The following formation energy and mean nearest-neighbour distance values were obtained from VASP calculations with r2SCAN. The set comprised 12 crystals of space group Amm2.

\begin{tabular}{lrr}
\hline
crystal & formation energy (eV/atom) & mean nearest-neighbour distance (Å) \\
\hline
Hf2SnPbO6 & -2.80 & 2.07 \\
La3AlO6 & -3.57 & 2.11 \\
Zr3HfO8 & -3.80 & 2.07 \\
Mn3Al2Re & -0.06 & 2.45 \\
SrCa3Zn2As4 & -1.00 & 2.56 \\
Ba3SrZr2O8 & -3.43 & 2.24 \\
TaNb2WP4 & -0.92 & 2.50 \\
InAuSb & -0.10 & 2.85 \\
RuW3Mo2 & 0.11 & 2.68 \\
ZrV2W3Si3 & -0.34 & 2.52 \\
Ti3Al2Ni2Cu3 & -0.22 & 2.59 \\
Ti3VSi8 & -0.47 & 2.47 \\
\hline
\end{tabular}

The upper end of the formation energy range was 0.11 eV/atom, for RuW3Mo2. The lower end was -3.80 eV/atom, for Zr3HfO8. A higher formation energy mostly went together with a larger mean nearest-neighbour distance.

The trend did not hold for Mn3Al2Re compared with SrCa3Zn2As4. Although Mn3Al2Re had the higher formation energy (-0.06 eV/atom versus -1.00 eV/atom), its mean nearest-neighbour distance (2.45 Å) was smaller than that of SrCa3Zn2As4 (2.56 Å). The mean formation energy was -3.40 eV/atom among the 4 crystals that contain oxygen and -0.38 eV/atom among the rest.